Crystals of space group C222 that contain silver compared by lattice parameter a and lattice parameter b

Using MACE 0.3.16 with MACE-MPA-0, we calculated the lattice parameter a and lattice parameter b of 14 crystals of space group C222 that contain silver. Here are the numbers. The mean atomic mass column is derived from the formula alone and is not part of the computed results.

```
crystal     a (Å)   b (Å)  mean atomic mass (u)
Al8Cu3Ag     5.01   8.652                 42.86
Al8Cu2AgPt   5.10   8.651                 53.82
Al8CuAg3     5.26   8.900                 50.25
Al8NiAgIr2   5.28   8.465                 63.90
TiAl8Ag3     5.45   9.243                 48.94
CuAg3Au8     5.54   9.876                163.58
In8CuAg3     5.64   9.807                108.81
In8AgAu      6.54  12.098                122.34
CoAgSn8      6.57  11.584                111.65
CuAgSn8      6.60  12.007                112.11
AgPdSn8      6.64  11.866                116.40
AgAuSn8      6.67  12.137                125.45
AgSn8Sb      6.68  12.482                117.93
AgAuBi8      6.82  13.116                197.67
```

Looking at the lattice parameter a, AgAuBi8 comes out on top with 6.82 Å, and Al8Cu3Ag comes last with 5.01 Å. As a rule of thumb for this table, the larger the lattice parameter b, the larger the lattice parameter a, although the trend is not strict. The trend does not hold for Al8Cu3Ag and Al8NiAgIr2. The lattice parameter b is 8.652 Å for Al8Cu3Ag and 8.465 Å for Al8NiAgIr2, while the lattice parameter a is 5.01 Å for Al8Cu3Ag, which is smaller than the 5.28 Å of Al8NiAgIr2. The mean lattice parameter a is 5.22 Å for the group of 5 crystals that contain aluminium, against 6.41 Å outside that group.